**A table of distance to the site's neighbours, change in volume per atom and density of states near the Fermi level for point defects in crystals that contain nitrogen**

Below you will find 8 point defects in crystals that contain nitrogen. Their distance to the site's neighbours, change in volume per atom and density of states near the Fermi level were calculated with PBEsol, and the unnamed code was the program used.

| crystal | crystal structure | defect | mean distance to neighbours (Å) | change in volume (%) | DOS within 0.4 eV of the Fermi level (states/eV per atom) |
|---|---|---|---|---|---|
| Nb2N | P-31m | W-doped, cell of 27 atoms | 2.110 | -0.531 | 0.4 |
| YSc4N5 | I4/mmm | Cd-doped, cell of 50 atoms | 2.374 | -0.518 | 0.1 |
| ZrTi4N5 | I4/m | V-doped, cell of 40 atoms | 2.130 | -0.385 | 0.4 |
| W2MoN3 | P-6m2 | C-doped, +2% biaxial strain in the (0001) plane, cell of 24 atoms | 2.185 | -0.097 | 0.5 |
| YNbN2 | P6_3/mmc | Zr-doped, cell of 32 atoms | 2.273 | 1.013 | 0.1 |
| Hf2CN | R-3m | 25% P | 2.423 | 5.328 | 0.2 |
| Ti2CN | R-3m | 14.3% Se | 2.369 | 5.421 | 0.3 |
| TiNbCN | R3m | 25% Cl | 2.408 | 6.314 | 0.4 |

- One trend stands out: when the distance to the site's neighbours is larger, the change in volume per atom is in most cases larger too.
- Looking closely, Cd-doped YSc4N5 and C-doped W2MoN3 do not fit the pattern. The distance to the site's neighbours is 2.374 Å for Cd-doped YSc4N5 and 2.185 Å for C-doped W2MoN3, while the change in volume per atom is -0.518 % for Cd-doped YSc4N5 and -0.097 % for C-doped W2MoN3, so the change in volume per atom of Cd-doped YSc4N5 is smaller.
- On average, the change in volume per atom is 5.688 % for the 3 crystals that contain carbon and -0.104 % for the remaining ones.
- A quick scan shows that the change in volume per atom ranges from -0.531 % for W-doped Nb2N up to 6.314 % for TiNbCN with 25% Cl.